## Computed transverse speed of sound, elastic constant C33 and shear modulus across crystals that contain iridium

In this experiment the transverse speed of sound, elastic constant C33 and shear modulus of 11 crystals that contain iridium were computed with PET-OMAD-S, and UPET 0.3.1 was used for all runs. The table collects the results.

| crystal | transverse speed of sound (km/s) | C33 (GPa) | shear modulus (GPa) |
|---|---|---|---|
| IrRu2 (CdI2 type) | 3.8 | 683.31 | 233.23 |
| IrRu (WC type) | 3.3 | 652.32 | 194.66 |
| TaNbIr6 (P-6m2) | 2.9 | 641.77 | 173.25 |
| TiIr3 (I4/mmm) | 3.1 | 491.90 | 180.60 |
| TaCu2Ir (P4/mmm) | 2.2 | 290.85 | 70.63 |
| Co2IrSi3 (P4/mmm) | 2.4 | 255.61 | 53.62 |
| Al6RhIr (P-6m2) | 2.6 | 247.84 | 45.28 |
| Hg2Ir (P4/mmm) | 1.8 | 228.79 | 50.32 |
| Sc2Ir (I4/mcm) | 2.1 | 195.31 | 34.52 |
| Al2CuIr (P4/mmm) | 2.7 | 193.66 | 71.98 |
| BaIr2P2 (I4/mmm) | 2.4 | 110.56 | 55.77 |

Crystals with a higher shear modulus tend to have a higher transverse speed of sound as well. The shear modulus of TaCu2Ir is higher than that of Al6RhIr, 70.63 GPa compared with 45.28 GPa, and still its transverse speed of sound is lower: 2.2 km/s for TaCu2Ir, 2.6 km/s for Al6RhIr. Of all crystals in the table, IrRu2 has the highest transverse speed of sound, at 3.8 km/s, and Hg2Ir the lowest, at 1.8 km/s.